Summary of mean nearest-neighbour distance and formation energy for crystals of 5 elements

The following table gives the mean nearest-neighbour distance and formation energy of 11 crystals of 5 elements, as calculated in VASP with r2SCAN. Unlike the other columns, the mean atomic mass comes from the formula alone, not from the calculations.

| crystal | mean nearest-neighbour distance (Å) | mean atomic mass (u) | formation energy (eV/atom) |
|---|---|---|---|
| TiSn3Te3SeS4 (Cm) | 2.623 | 82.8 | −0.52 |
| LiLaZrHfO6 (I-4) | 2.152 | 51.2 | −3.51 |
| Al4In6As2P7N (Pm) | 2.377 | 58.9 | −0.41 |
| CsRbPdBr5F (Imm2) | 2.634 | 82.6 | −1.44 |
| Zn2SnPbSb2As2 (P1) | 2.577 | 106.3 | −0.09 |
| LaLuTaNbO8 (P2) | 1.985 | 59.6 | −3.50 |
| In2CdSnAs3P (Cm) | 2.581 | 89.6 | −0.29 |
| HfAl2Cu2SnO8 (Imm2) | 1.956 | 43.3 | −2.24 |
| Ga2InSbAsP (Pmm2) | 2.481 | 80.3 | −0.32 |
| ZnCuAgSnTe4 (Ama2) | 2.620 | 108.2 | −0.24 |
| Cd2Sn2TeSe2S (Pmm2) | 2.873 | 97.5 | −0.45 |

- Of the crystals in the table, Zn2SnPbSb2As2 has the highest formation energy, at −0.09 eV/atom, and LiLaZrHfO6 has the lowest, at −3.51 eV/atom.
- The formation energy and the mean atomic mass mostly move in the same direction. A crystal with a higher formation energy usually also has a higher mean atomic mass.
- One exception: Al4In6As2P7N has a higher formation energy than CsRbPdBr5F (−0.41 eV/atom against −1.44 eV/atom), while the mean atomic mass of Al4In6As2P7N is lower (58.9 u against 82.6 u).
- Taking the 3 crystals that contain oxygen as one group, their mean formation energy is −3.08 eV/atom. The remaining crystals have a mean of −0.47 eV/atom.